### Crystals that contain indium: minimum direct gap and mean nearest-neighbour distance

Listed below are 7 crystals that contain indium together with their minimum direct gap and mean nearest-neighbour distance, as calculated in Quantum ESPRESSO 7.5 at the PBEsol level.

| crystal | structure | minimum direct gap (eV) | mean nearest-neighbour distance (Å) |
|---|---|---|---|
| Al4InBN6 | Cm | 2.36 | 1.81 |
| GaIn3Cu4O8 | C2/m | 0.60 | 1.90 |
| ScAl2InN4 | Cm | 2.39 | 1.94 |
| InAlN2 | R-3m | 2.26 | 2.14 |
| Sc2GaInN4 | Cm | 1.49 | 2.18 |
| Al2GaInSbAs3 | P2_1 | 0.59 | 2.50 |
| In3AsP2 | Cc | 0.23 | 2.56 |

- As a general trend, a crystal with a larger mean nearest-neighbour distance tends to have a smaller minimum direct gap.
- The trend does not hold for InAlN2 and GaIn3Cu4O8. Although the mean nearest-neighbour distance of InAlN2 is larger (2.14 Å against 1.90 Å), its minimum direct gap of 2.26 eV is larger than the 0.60 eV of GaIn3Cu4O8.
- The largest mean nearest-neighbour distance in the table belongs to In3AsP2, at 2.56 Å, and the smallest to Al4InBN6, at 1.81 Å.